A table of elastic constant C33, density and elastic constant C13 for crystals of space group P3m1

Each row of the table below is one of 6 crystals of space group P3m1. The columns give the elastic constant C33, density and elastic constant C13, which we calculated with PBEsol in GPAW.

| crystal | C33 (GPa) | density (g/cm³) | C13 (GPa) |
|---|---|---|---|
| CaCd2SbP | 83.3 | 5.6 | 31 |
| Al3Ga3SbAs5 | 131.4 | 4.6 | 34 |
| AlIn2AsP2 | 132.2 | 4.4 | 39 |
| Si5Sn | 168.1 | 3.2 | 40 |
| MgZn2SeS2 | 117.2 | 3.9 | 41 |
| Al3P2N | 231.4 | 2.6 | 60 |

The density was highest for CaCd2SbP at 5.6 g/cm³ and lowest for Al3P2N at 2.6 g/cm³. When we sorted the crystals by density, the elastic constant C13 mostly went the other way: where the density was higher, the elastic constant C13 was usually lower. Not all crystals followed this. Compared with Si5Sn, MgZn2SeS2 had a higher density, 3.9 g/cm³ against 3.2 g/cm³, and still a higher elastic constant C13, 41 GPa against 40 GPa.